The table covers 19 films with (010) faces. Its columns give the surface energy and mean nearest-neighbour distance. Every value comes from a calculation with MACE-MPA-0 in MACE.

| crystal | crystal structure | film | surface energy (J/m²) | mean nearest-neighbour distance (Å) |
|---|---|---|---|---|
| LiPbIO(010) | C2/m | 4.1 Å | 0.23 | 2.12 |
| Mg2CdO3(010) | Immm | 8.9 Å | 0.55 | 2.16 |
| GaAlAs2(010) | Cm | 10.0 Å | 0.56 | 2.46 |
| MoAsP(010) | Cmc2_1 | 17.2 Å | 0.79 | 2.35 |
| In2Ni3Sb2(010) | Cm | 6.1 Å | 0.87 | 2.56 |
| TiTaO4(010) | Cmmm | 3.4 Å | 0.91 | 1.98 |
| TaAsP(010) | C2/m | 8.3 Å | 1.62 | 2.43 |
| NiPdSi2(010) | Pmc2_1 | 5.8 Å | 1.70 | 2.35 |
| AgW2(010) | Fmmm | 4.4 Å | 1.75 | 2.64 |
| NiRuSi2(010) | Pmn2_1 | 16.4 Å | 2.39 | 2.35 |
| FeCoNi(010) | Imm2 | 5.3 Å | 2.40 | 2.47 |
| TiNbMo2(010) | Imm2 | 6.7 Å | 2.42 | 2.69 |
| FeNiB2(010) | P2_1/m | 7.5 Å | 2.57 | 1.93 |
| Ta2NbN3(010) | Amm2 | 8.8 Å | 2.58 | 2.14 |
| NbW2(010) | Fmmm | 4.5 Å | 2.76 | 2.66 |
| Hf2TiWC4(010) | C2/m | 6.4 Å | 2.90 | 2.09 |
| WMo2(010) | Fmmm | 6.7 Å | 2.96 | 2.71 |
| FeCoB(010) | Pbcm | 5.0 Å | 3.17 | 2.00 |
| WMoC(010) | Pna2_1 | 12.2 Å | 3.23 | 2.10 |

No clear trend links the mean nearest-neighbour distance to the surface energy in these crystals. For WMo2(010), the mean nearest-neighbour distance is 2.71 Å. No other crystal here reaches that. At the other end stands FeNiB2(010), with 1.93 Å.